### Films with (010) faces that contain sulfur, surface energy and minimum direct gap

We ran PBEsol calculations in SIESTA 5.4.2 for 14 films with (010) faces that contain sulfur. The table gives the resulting surface energy and minimum direct gap for each of them.

```
crystal          crystal structure    film  surface energy (J/m²)  minimum direct gap (eV)
CsSO2F(010)                   Pnma  12.6 Å                  0.221                     3.90
Sn2TeS(010)                     Cm   4.3 Å                  0.276                     1.35
PdS2(010)                     Pbca   5.6 Å                  0.469                     0.76
Ge2TeS(010)                     Cm   6.0 Å                  0.469                     0.69
PbSO3(010)                  P2_1/m  10.6 Å                  0.491                     3.01
PdSeS(010)                  P2_1/c   5.8 Å                  0.491                     0.76
Ge5Te3S2(010)                   Cm   6.0 Å                  0.494                     0.63
Ge3Te2S(010)                    Cm   6.1 Å                  0.496                     0.66
Na2SO4(010)                   Fddd  12.2 Å                  0.530                     4.49
Mg3Se2S(010)                Cmc2_1  10.8 Å                  0.547                     2.80
Ca2ZrSnS6(010)              P2_1/c  10.5 Å                  0.616                     0.87
Na2In3AgS6(010)               C2/m  17.0 Å                  0.650                     1.22
Li3AuS2(010)                  Ibam   5.6 Å                  0.660                     2.45
ZrS2(010)                   P2_1/c   6.3 Å                  1.081                     1.03
```

Of all crystals here, CsSO2F(010) comes out with the lowest surface energy, 0.221 J/m². At the other end is ZrS2(010), with 1.081 J/m². If you sort the crystals by surface energy, the minimum direct gap does not rise or fall in any clear pattern. The surface energy is almost equal for PbSO3(010) (0.491 J/m²) and Ge5Te3S2(010) (0.494 J/m²). Their minimum direct gap differs clearly, with 3.01 eV against 0.63 eV.